We computed the outward shift of the neighbours and gap between filled and empty levels of 8 point defects in crystals that contain selenium with rev-vdW-DF2 in VASP. The values are listed below.

| crystal | crystal structure | defect | mean outward shift of neighbours (Å) | gap between filled and empty levels (eV) |
|---|---|---|---|---|
| PdSeS | Pca2_1 | Pd vacancy, cell of 23 atoms | 0.050 | 0.0 |
| GaInSe2 | P-3m1 | Ga vacancy, cell of 31 atoms | −0.545 | 0.0 |
| WMoTe2Se2 | P-6m2 | Se-on-W antisite, cell of 24 atoms | 0.217 | 0.0 |
| PbSe | rock salt | Se vacancy, cell of 31 atoms | −0.085 | 0.0 |
| PdPtSe3S | P2_1 | Se vacancy (site 3 of 3), cell of 23 atoms | −0.223 | 0.1 |
| Pb2SeS | P4/nmm | Se-on-Pb antisite (next to 1 S and 5 Se), cell of 32 atoms | −0.002 | 0.2 |
| Mo2TeSe3 | P3m1 | Se-on-Te antisite, cell of 24 atoms | −0.033 | 0.7 |
| WTeSe | P6_3mc | Te-on-Se antisite, cell of 24 atoms | 0.055 | 0.8 |

For these crystals, the outward shift of the neighbours and the gap between filled and empty levels appear to vary independently of each other. The largest outward shift of the neighbours in the table belongs to the Se-on-W antisite in WMoTe2Se2, with 0.217 Å, and the smallest outward shift of the neighbours to the Ga vacancy in GaInSe2, with −0.545 Å.